The longitudinal speed of sound and estimated Vickers hardness in this table came from PBEsol calculations run in VASP, one for each of the 15 crystals that contain antimony.

| crystal | structure | longitudinal speed of sound (km/s) | estimated Vickers hardness (GPa) |
|---|---|---|---|
| Ga5SbAs2P2 | I-4m2 | 5.066 | 6.5 |
| Al5Sb2P3 | I-4m2 | 6.030 | 5.6 |
| Al3GaSbAs3 | Pmm2 | 5.204 | 5.5 |
| Al3GaSb2As2 | Cmm2 | 4.935 | 5.1 |
| Al2SbAs | P-4m2 | 5.148 | 5.0 |
| AlGa3SbAs3 | P3m1 | 4.632 | 5.0 |
| Al5Sb3As2 | Imm2 | 5.036 | 4.9 |
| Ga3InSb2As2 | P3m1 | 4.183 | 4.6 |
| AlSb | zinc blende | 4.683 | 4.3 |
| Al2InSb2As | Cm | 4.420 | 4.3 |
| AlGa2InSb4 | Amm2 | 3.999 | 4.0 |
| Al3InSb4 | P-4m2 | 4.316 | 4.0 |
| Ga2InSb3 | I-4m2 | 3.836 | 3.9 |
| Al2GaIn2Sb5 | R3m | 3.975 | 3.7 |
| In3SbAsP | P3m1 | 3.989 | 3.6 |

Looking down the longitudinal speed of sound column, Al5Sb2P3 came out on top with 6.030 km/s, while Ga2InSb3 was at the other end with 3.836 km/s. There was a rough trend: a higher estimated Vickers hardness tended to come with a higher longitudinal speed of sound. Take Ga5SbAs2P2 and Al3GaSbAs3. Ga5SbAs2P2 had a higher estimated Vickers hardness (6.5 GPa vs. 5.5 GPa) but a lower longitudinal speed of sound (5.066 km/s vs. 5.204 km/s), which went against the trend. Ga2InSb3 and In3SbAsP broke the pattern too: Ga2InSb3 had the higher estimated Vickers hardness, 3.9 GPa against 3.6 GPa, yet its longitudinal speed of sound was lower, 3.836 km/s against 3.989 km/s. Among the 7 crystals that contain indium, the average longitudinal speed of sound was 4.103 km/s, against 5.092 km/s among all the others. Whether each of these crystals can be made was not something these calculations could answer, and some of them exist only on paper.